# Table of work function and density of states near the Fermi level for films with (010) faces

Below are work function and density of states near the Fermi level of 11 films with (010) faces. We calculated them with Quantum ESPRESSO 7.5 at the PBEsol level.

| crystal | crystal structure | film | work function (eV) | DOS within 0.2 eV of the Fermi level (states/eV per atom) |
|---|---|---|---|---|
| RhIr3(010) | C2/m | 5.4 Å | 5.015 | 1.9 |
| MnW(010) | Cmmm | 12.8 Å | 4.886 | 1.0 |
| AgW3(010) | Cmmm | 6.6 Å | 4.819 | 0.9 |
| Ag2W3(010) | Fmmm | 8.9 Å | 4.752 | 0.8 |
| NbAl2Ru3(010) | Cmmm | 6.4 Å | 4.703 | 0.5 |
| Pt2SiGe(010) | Pmc2_1 | 18.1 Å | 4.702 | 0.4 |
| NiSi2SbP2(010) | – | 11 Å, Sb at the surface | 4.539 | 0.4 |
| Al2CoCu(010) | Pmn2_1 | 9.4 Å | 4.373 | 0.6 |
| Al2CoNi(010) | Pmc2_1 | 14.8 Å | 4.319 | 0.6 |
| Zr5HfN6(010) | C2/m | 4.8 Å | 3.189 | 0.7 |
| ZrTiN2(010) | C2/m | 9.3 Å | 2.768 | 0.3 |

On the whole, the work function is larger in crystals whose density of states near the Fermi level is higher. An example against the trend: Zr5HfN6(010) has a density of states near the Fermi level of 0.7 states/eV per atom, Pt2SiGe(010) one of 0.4 states/eV per atom. The work function of Zr5HfN6(010) is 3.189 eV, which is smaller than 4.702 eV for Pt2SiGe(010). The tendency also fails for Al2CoNi(010) and NiSi2SbP2(010). Al2CoNi(010) has a higher density of states near the Fermi level than NiSi2SbP2(010) (0.6 states/eV per atom vs. 0.4 states/eV per atom). Its work function, however, is smaller than that of NiSi2SbP2(010) (4.319 eV vs. 4.539 eV). The work function ranges from 2.768 eV for ZrTiN2(010) to 5.015 eV for RhIr3(010).